## Calculated entropy at 298 K, Grüneisen parameter and transverse speed of sound of crystals that contain sulfur

Using UPET 0.3.1 with PET-OMAD-S, we computed entropy at 298 K, Grüneisen parameter and transverse speed of sound for 20 crystals that contain sulfur. The values follow.

```
crystal        structure  entropy at 298 K (J/(K·mol of atoms))  Grüneisen parameter at 300 K  transverse speed of sound (km/s)
FeSeS             Pmn2_1                                  21.79                         1.492                             4.168
NaNbS2          P6_3/mmc                                  25.03                         1.321                             3.329
NaLi3S2            Pn-3m                                  25.18                         1.227                             2.998
Be4Te3S            P-43m                                  24.21                         0.961                             2.983
Hf4SiGe3S4         I-42m                                  29.25                         1.588                             2.914
Na7LiS4            P-43m                                  31.32                         1.421                             2.909
SiS2              P3_221                                  25.53                         1.395                             2.803
ZrS2               Fd-3m                                  28.95                         0.582                             2.701
CdSO4               Cmcm                                  21.05                         0.688                             2.504
NbCu3S4            P-43m                                  30.20                         0.805                             2.444
Na3Lu2YS6           C2/m                                  33.48                         0.385                             2.344
HfS2               Fd-3m                                  30.76                         0.540                             2.198
La4SeS3            Pm-3m                                  37.14                         3.051                             2.170
Bi2SO2             P-3m1                                  32.90                         2.478                             2.153
ZnCdSeS             P3m1                                  37.15                         0.588                             2.047
Ba2TeS            P4/mmm                                  47.99                         2.255                             2.021
MgCdSeS             P3m1                                  35.48                         0.410                             1.873
In2S3                 Cc                                  33.62                         0.334                             1.715
Cd4Se3S               Cm                                  41.85                         0.352                             1.642
Rb2S        antifluorite                                  47.80                         1.614                             1.569
```

The highest entropy at 298 K belongs to Ba2TeS (47.99 J/(K·mol of atoms)), the lowest to CdSO4 (21.05 J/(K·mol of atoms)). Where the entropy at 298 K is higher, the transverse speed of sound is usually lower. This does not hold for NaLi3S2 and CdSO4. Although NaLi3S2 has the higher entropy at 298 K (25.18 J/(K·mol of atoms) against 21.05 J/(K·mol of atoms)), its transverse speed of sound of 2.998 km/s is higher than the 2.504 km/s of CdSO4.